# Poisson's ratio, volume per atom, transverse speed of sound and shear modulus for crystals that contain sulfur

This table holds calculated Poisson's ratio, volume per atom, transverse speed of sound and shear modulus for 18 crystals that contain sulfur. The method is Stillinger-Weber, and the program is LAMMPS.

| crystal | structure | Poisson's ratio | volume per atom (Å³) | transverse speed of sound (km/s) | shear modulus (GPa) |
|---|---|---|---|---|---|
| ZnS | zinc blende | 0.373 | 19.7 | 2.31 | 22 |
| Zn6SeS5 | P-4m2 | 0.358 | 20.3 | 2.42 | 25 |
| Zn8TeSe2S5 | Pm | 0.324 | 21.8 | 2.71 | 34 |
| Zn4Hg4Se3S5 | Cm | 0.334 | 23.5 | 2.00 | 26 |
| Zn5Te2Se2S | Cm | 0.320 | 24.5 | 2.54 | 34 |
| Zn3CdTeSe2S | Pmm2 | 0.293 | 24.7 | 2.56 | 34 |
| ZnCd4Se2S3 | Imm2 | 0.265 | 24.8 | 2.59 | 34 |
| Zn4Te2SeS | P-42m | 0.324 | 24.9 | 2.51 | 33 |
| ZnCd2HgSe3S | Pm | 0.286 | 25.7 | 2.20 | 30 |
| ZnCd2TeS2 | Imm2 | 0.282 | 25.9 | 2.53 | 33 |
| Cd12Te2SeS9 | P31m | 0.246 | 26.4 | 2.61 | 35 |
| Cd7HgTe2S6 | P3m1 | 0.270 | 26.9 | 2.37 | 31 |
| ZnCd3TeSe2S | Cm | 0.275 | 27.1 | 2.34 | 30 |
| Cd4TeSe2S | P3m1 | 0.265 | 28.4 | 2.25 | 28 |
| Cd10Te3Se5S2 | Pm | 0.268 | 28.9 | 2.22 | 28 |
| Cd5HgTe3S3 | P3m1 | 0.291 | 29.1 | 2.02 | 24 |
| Hg3Te2S | I-4m2 | 0.351 | 30.6 | 1.42 | 16 |
| Cd3HgTe3S | Cm | 0.303 | 31.5 | 1.83 | 21 |

The highest shear modulus belongs to Cd12Te2SeS9 (35 GPa), the lowest to Hg3Te2S (16 GPa). As shear modulus rises, transverse speed of sound mostly rises too. ZnCd2HgSe3S and Zn6SeS5 break the pattern. The shear modulus of ZnCd2HgSe3S is higher (30 GPa against 25 GPa), but its transverse speed of sound is lower (2.20 km/s against 2.42 km/s). A further exception is Zn4Hg4Se3S5 against ZnS: its shear modulus is higher (26 GPa against 22 GPa), but its transverse speed of sound is lower (2.00 km/s against 2.31 km/s). The 12 entries that contain selenium average 31 GPa in shear modulus, against 24 GPa for all other entries.